Poisson's ratio, shear modulus and maximum atomic spin moment for a set of crystals of two elements

For this part of the work we calculated the Poisson's ratio, shear modulus and maximum atomic spin moment of 6 crystals of two elements, using PBE as implemented in GPAW, and the results are collected in the table below.

| crystal | structure | Poisson's ratio | shear modulus (GPa) | max. spin moment of an atom (μB) |
|---|---|---|---|---|
| Co3Ru | Cu3Au type | 0.26 | 123 | 1.07 |
| Mn3Al | Fm-3m | 0.28 | 90 | 0.99 |
| FePd3 | Cu3Au type | 0.32 | 68 | 3.26 |
| MnCu3 | Cu3Au type | 0.33 | 47 | 3.61 |
| FePt3 | Cu3Au type | 0.34 | 81 | 3.18 |
| MnSe | wurtzite | 0.38 | 13 | 4.29 |

Looking across the table, the shear modulus and the maximum atomic spin moment mostly move in opposite directions, so that a higher shear modulus usually comes with a smaller maximum atomic spin moment. Against this trend, Co3Ru combines a higher shear modulus than Mn3Al (123 GPa versus 90 GPa) with a maximum atomic spin moment that is larger (1.07 μB versus 0.99 μB). On average, the shear modulus is 50 GPa among the 3 crystals that contain manganese, compared with 91 GPa among the rest of the table. The shear modulus ranges from 13 GPa for MnSe up to 123 GPa for Co3Ru.